Table of entropy at 298 K, elastic constant C12 and c-axis thermal expansion coefficient at 300 K for crystals that contain arsenic

This entry collects entropy at 298 K, elastic constant C12 and c-axis thermal expansion coefficient at 300 K for 8 crystals that contain arsenic. None of the values is measured: I calculated all of them in VASP with PBEsol.

| crystal | structure | entropy at 298 K (J/(K·mol of atoms)) | C12 (GPa) | c-axis thermal expansion coefficient at 300 K (×10⁻⁶/K) |
|---|---|---|---|---|
| K3As | P6_3/mmc | 48.99 | 13 | 31.9 |
| NaSnAs | P6_3mc | 42.25 | 18 | 29.0 |
| Ga4SbAs3 | P3m1 | 34.93 | 43 | 6.1 |
| BaAgAs | P-6m2 | 44.65 | 44 | 20.8 |
| Al2GaAs3 | P3m1 | 29.59 | 45 | 4.5 |
| Al2BAs3 | P3m1 | 25.07 | 46 | 1.9 |
| Mg3As2 | P-3m1 | 31.61 | 49 | 20.3 |
| Al3As2P | P3m1 | 25.61 | 50 | 3.5 |

I see a general tendency for the entropy at 298 K to be lower in crystals whose elastic constant C12 is higher. Compare BaAgAs and NaSnAs. Although the elastic constant C12 of BaAgAs (44 GPa) is higher than that of NaSnAs (18 GPa), the entropy at 298 K of BaAgAs (44.65 J/(K·mol of atoms)) is higher than that of NaSnAs (42.25 J/(K·mol of atoms)).